# Comparing maximum zone-centre phonon frequency without LO shift, minimum optical phonon frequency and formation energy in crystals that contain copper

We calculated the maximum zone-centre phonon frequency without LO shift, minimum optical phonon frequency and formation energy of 7 crystals that contain copper with r2SCAN, using the unnamed plane-wave code. The results are shown in the table below.

```
crystal             max. phonon at Γ, no LO shift (cm⁻¹)  min. optical phonon at Γ (cm⁻¹)  formation energy (eV/atom)
Ga3Cu2 (P-3m1)                                     232.2                             85.5                      −0.043
NiCu6Pt (Fm-3m)                                    271.5                             92.2                      −0.047
SrCuGe3 (I4mm)                                     219.2                             98.1                      −0.343
Cu2ZnSnSe4 (I-4)                                   225.2                             61.0                      −0.474
CuInS2 (R3m)                                       343.1                             44.2                      −0.587
La2CuPd (P4/mmm)                                   115.4                             47.5                      −0.440
Ga3CuP2Te2 (P-4m2)                                 347.9                             51.3                      −0.392
```

The crystal with the highest formation energy is Ga3Cu2 (−0.043 eV/atom), and the one with the lowest formation energy is CuInS2 (−0.587 eV/atom). In this table, a higher formation energy mostly comes with a higher minimum optical phonon frequency. We should read this as a tendency, since not every pair of crystals follows it. One exception is given by Ga3Cu2 and SrCuGe3, with values of formation energy of −0.043 eV/atom and −0.343 eV/atom and values of minimum optical phonon frequency of 85.5 cm⁻¹ and 98.1 cm⁻¹. Here the crystal with the higher formation energy, Ga3Cu2, has the lower minimum optical phonon frequency.